### Elastic constant C11 and Poisson's ratio of crystals that contain scandium

What follows is a table of 12 crystals that contain scandium with their elastic constant C11 and Poisson's ratio. None of the values is measured. All were calculated at the LDA level using the unnamed code.

```
crystal        structure  C11 (GPa)  Poisson's ratio
ScAlGa2S6             R3     154.99             0.34
ScGaIn2O6             R3     329.21             0.33
Y2ScInN4            R-3m     367.67             0.25
ScPO4                I-4     123.15             0.42
ScAlGa2O6             R3     393.04             0.31
ScRh           CsCl type     237.84             0.34
ScAlGaInO6            R3     368.76             0.31
ScAlGa2Se6            R3     122.49             0.35
Sc2GaCo           P4/mmm     157.84             0.33
YScAl2O6              R3     364.12             0.29
ScPdSn      half-Heusler     167.04             0.36
ScInCdO4             R3m     227.78             0.39
```

On the whole, crystals with a higher elastic constant C11 have a lower Poisson's ratio, though there are exceptions. One exception is ScInCdO4 compared with ScAlGa2S6. Although the elastic constant C11 of ScInCdO4 is higher, at 227.78 GPa against 154.99 GPa, its Poisson's ratio of 0.39 is higher than the 0.34 of ScAlGa2S6. It should be said that such calculations cannot tell us whether each of these crystals can actually be made. Some are known only on paper.